For this table we took 10 barium vacancies and ran PBEsol calculations in VASP 6.6.1 to get their maximum shift of a host atom, defect formation energy and outward shift of the neighbours.

```
crystal	crystal structure	defect	max. shift of a host atom (Å)	defect formation energy (eV)	mean outward shift of neighbours (Å)
Ba2ZnWO6	Fm-3m	Ba vacancy, cell of 39 atoms	0.07	9.169	0.06
BaTiO3	P4mm	Ba vacancy, cell of 39 atoms	0.07	8.868	0.04
BaSrPt2As2	P-3m1	Ba vacancy, cell of 23 atoms	0.07	4.016	0.02
Ba2ZrTiO6	Fm-3m	Ba vacancy, cell of 39 atoms	0.08	8.884	0.08
Ba2CoWO6	Fm-3m	Ba vacancy, cell of 29 atoms	0.09	6.645	0.04
Ba3Mo2O7	I4/mmm	Ba vacancy (9-fold site), cell of 23 atoms	0.11	2.907	0.03
BaZrO3	cubic perovskite	Ba vacancy, cell of 39 atoms	0.13	8.686	0.13
Ba2NbSnO6	P4/mmm	Ba vacancy, cell of 29 atoms	0.14	2.919	0.08
BaPtSi3	I4mm	Ba vacancy, cell of 24 atoms	0.15	3.721	-0.07
BaPd2	cubic Laves	Ba vacancy, cell of 23 atoms	0.42	2.040	-0.07
```

When we lined up defect formation energy against maximum shift of a host atom, the crystals with a higher defect formation energy mostly had a smaller maximum shift of a host atom, though not in every case. An exception we marked was the Ba vacancy in Ba2ZrTiO6. Its defect formation energy of 8.884 eV was higher than the 4.016 eV of the Ba vacancy in BaSrPt2As2, but its maximum shift of a host atom of 0.08 Å came out larger than the 0.07 Å of the Ba vacancy in BaSrPt2As2. Of all the crystals, the Ba vacancy in Ba2ZnWO6 had the highest defect formation energy, 9.169 eV, and the Ba vacancy in BaPd2 had the lowest defect formation energy, 2.040 eV. Averaged over the 7 crystals that contain oxygen, the defect formation energy came to 6.868 eV, and over the rest to 3.259 eV. The defect energies were for neutral defects, with atoms exchanged with the pure elements.